Using SIESTA with PBEsol, the band gap, density and mean nearest-neighbour distance were calculated for 8 crystals that contain tellurium. The table shows the results. Unlike the other columns, the mean atomic mass is not calculated but taken from the formula.

```json
[
  {"crystal": "TaTeS", "structure": "F-43m", "band gap (eV)": 0.00, "density (g/cm³)": 7.965, "mean nearest-neighbour distance (Å)": 2.57, "mean atomic mass (u)": 113.54},
  {"crystal": "Hg4TeSe3", "structure": "Cm", "band gap (eV)": 0.00, "density (g/cm³)": 8.267, "mean nearest-neighbour distance (Å)": 2.64, "mean atomic mass (u)": 145.86},
  {"crystal": "Cd4Te3Se", "structure": "R3m", "band gap (eV)": 0.38, "density (g/cm³)": 5.759, "mean nearest-neighbour distance (Å)": 2.75, "mean atomic mass (u)": 113.93},
  {"crystal": "Zr2SiGeTe8", "structure": "Pmmm", "band gap (eV)": 0.00, "density (g/cm³)": 5.804, "mean nearest-neighbour distance (Å)": 2.80, "mean atomic mass (u)": 108.66},
  {"crystal": "MgCdHg2Te4", "structure": "Pmm2", "band gap (eV)": 0.40, "density (g/cm³)": 6.314, "mean nearest-neighbour distance (Å)": 2.81, "mean atomic mass (u)": 131.04},
  {"crystal": "Rb2TeBr6", "structure": "Fm-3m", "band gap (eV)": 1.68, "density (g/cm³)": 4.169, "mean nearest-neighbour distance (Å)": 2.97, "mean atomic mass (u)": 86.44},
  {"crystal": "CdPb3Te2S2", "structure": "R-3m", "band gap (eV)": 0.59, "density (g/cm³)": 7.743, "mean nearest-neighbour distance (Å)": 2.99, "mean atomic mass (u)": 131.67},
  {"crystal": "Pb5Te4S", "structure": "I4/mmm", "band gap (eV)": 0.38, "density (g/cm³)": 8.120, "mean nearest-neighbour distance (Å)": 3.12, "mean atomic mass (u)": 157.85}
]
```

A larger band gap mostly goes with a larger mean nearest-neighbour distance in this table. Rb2TeBr6 goes against this tendency. Its band gap is larger than that of Pb5Te4S (1.68 eV against 0.38 eV), yet its mean nearest-neighbour distance, 2.97 Å, is smaller than the 3.12 Å of Pb5Te4S. With PBEsol, calculated band gaps usually come out smaller than the measured values.